## Calculated Debye temperature, Poisson's ratio and c-axis product of resistivity and mean free path for crystals that contain ruthenium

Here you find 12 crystals that contain ruthenium, each with its Debye temperature, Poisson's ratio and c-axis product of resistivity and mean free path. These numbers come from PBEsol calculations run in Quantum ESPRESSO 7.5.

```
crystal            elastic Debye temperature (K)  Poisson's ratio  c-axis product of resistivity and mean free path (×10⁻¹⁶ Ω m²)
CoRuSi2 (P4/mmm)                           500.4            0.344                                                            23.6
NiRu (P4/mmm)                              505.0            0.299                                                             4.4
PdRu (P4/mmm)                              444.4            0.297                                                             3.2
TiRu (CsCl type)                           497.5            0.290                                                            14.6
IrRu (WC type)                             445.8            0.288                                                             4.8
NbAlRu2 (P4/mmm)                           488.1            0.287                                                            39.6
AlRu (CsCl type)                           532.5            0.277                                                             5.6
Al3NiRhRu (P4mm)                           549.3            0.263                                                            25.7
Al3NiIrRu (P4mm)                           505.9            0.261                                                            26.3
LaRu2Si2 (I4/mmm)                          410.2            0.260                                                             9.1
Al3NiRu2 (P-3m1)                           567.0            0.256                                                            17.5
RhRu (P4/mmm)                              554.6            0.242                                                             3.9
```

The c-axis product of resistivity and mean free path is largest for NbAlRu2 (39.6 ×10⁻¹⁶ Ω m²) and smallest for PdRu (3.2 ×10⁻¹⁶ Ω m²). The Debye temperature does not follow the c-axis product of resistivity and mean free path in any clear way in this set. Averaged over the 5 crystals that contain aluminium, the c-axis product of resistivity and mean free path is 22.9 ×10⁻¹⁶ Ω m². For the remaining crystals the mean is 9.1 ×10⁻¹⁶ Ω m².